The following data cover 15 crystals of space group Cmce. Their density and volume per atom were calculated with PBE, using VASP. The column of mean atomic mass follows directly from each formula rather than from the calculations.

| crystal | density (g/cm³) | mean atomic mass (u) | volume per atom (Å³) |
|---|---|---|---|
| Si | 2.8 | 28.09 | 16.9 |
| In | 6.3 | 114.82 | 30.4 |
| Ga | 5.7 | 69.72 | 20.4 |
| Bi | 9.5 | 208.98 | 36.4 |
| W | 17.9 | 183.84 | 17.1 |
| B | 2.8 | 10.81 | 6.4 |
| Pt | 19.9 | 195.08 | 16.2 |
| Ni | 8.5 | 58.69 | 11.4 |
| O | 1.8 | 16.00 | 15.1 |
| Mg | 1.7 | 24.30 | 24.4 |
| Mn | 8.0 | 54.94 | 11.3 |
| SnO | 5.9 | 67.35 | 19.0 |
| HgH | 9.1 | 100.80 | 18.4 |
| C | 3.3 | 12.01 | 6.0 |
| Ag | 9.5 | 107.87 | 18.8 |

Where the density is higher, the mean atomic mass is generally higher too. The tendency does not hold for Mn and Ga. Here the crystal with the higher density, Mn (8.0 g/cm³ against 5.7 g/cm³), has the lower mean atomic mass (54.94 u against 69.72 u). Ga is less dense than Mn even though its atoms weigh more on average. Each atom occupies more space (20.4 Å³ compared with 11.3 Å³), and as density is the mean atomic mass over the volume per atom, this is what decides it. Another exception is found for B and Mg. Of the two, B has the higher density, at 2.8 g/cm³ against 1.7 g/cm³, but its mean atomic mass (10.81 u) is lower than that of Mg (24.30 u). With a volume per atom of 24.4 Å³ against 6.4 Å³ for B, Mg ends up the less dense of the pair despite its heavier atoms. Because density is mean atomic mass divided by volume per atom, the extra room accounts for this entirely. The density ranges from 1.7 g/cm³ for Mg to 19.9 g/cm³ for Pt.